Calculations with LDA, performed in SIESTA 5.4.2, provide the band gap, transverse speed of sound, elastic constant C11 and elastic constant C12 of 8 crystals with the cubic perovskite structure, which are shown in the table.

| crystal | band gap (eV) | transverse speed of sound (km/s) | C11 (GPa) | C12 (GPa) |
|---|---|---|---|---|
| BaSnO3 | 0.6 | 3.866 | 310.41 | 85.0 |
| KTaO3 | 2.0 | 4.388 | 502.89 | 82.0 |
| SrHfO3 | 3.6 | 3.849 | 408.29 | 80.7 |
| LiTaO3 | 2.2 | 4.156 | 517.06 | 77.9 |
| CsSbO3 | 0.0 | 3.658 | 247.18 | 63.9 |
| KCoF3 | 0.0 | 3.064 | 164.57 | 61.7 |
| RbAgF3 | 0.0 | 2.155 | 143.60 | 52.6 |
| SrGeS3 | 0.0 | 2.857 | 140.02 | 36.2 |

The 5 crystals that contain oxygen have a mean band gap of 1.7 eV, compared with 0.0 eV for the others. The elastic constant C11 and the band gap tend to rise together: most crystals with a higher elastic constant C11 also have a larger band gap. Not every pair follows this rule. With 502.89 GPa against 408.29 GPa, KTaO3 has a higher elastic constant C11 than SrHfO3, but its band gap is smaller: 2.0 eV compared with 3.6 eV.